Calculations with PBE in GPAW supply the band gap and formation energy of the 9 crystals of space group Cm that contain oxygen gathered in the following table. Unlike the other columns, the mean atomic mass comes from the formula, not from the calculations.

| crystal | band gap (eV) | formation energy (eV/atom) | mean atomic mass (u) |
|---|---|---|---|
| Ti3GeO8 | 2.69 | -2.6490 | 28.69 |
| HfIn2GeO7 | 2.38 | -2.0321 | 53.89 |
| MgSn3O4 | 1.23 | -1.5309 | 55.55 |
| MgZn5O6 | 1.08 | -1.6220 | 37.27 |
| HfTi2VO8 | 0.53 | -2.9152 | 37.76 |
| Hf2TiVO8 | 0.53 | -3.0029 | 48.65 |
| MgCd5O6 | 0.16 | -1.2573 | 56.86 |
| IrRuW2O10 | 0.00 | -1.4849 | 58.64 |
| MgHg5O6 | 0.00 | -0.5969 | 93.60 |

In the series MgZn5O6 1.08 eV, MgCd5O6 0.16 eV, MgHg5O6 0.00 eV, the band gap decreases steadily from one member to the next. Broadly, the band gap and the mean atomic mass move in opposite directions, with some exceptions. One exception is MgSn3O4: its band gap is larger than that of HfTi2VO8 (1.23 eV against 0.53 eV), yet its mean atomic mass, 55.55 u, is higher than that of HfTi2VO8, 37.76 u.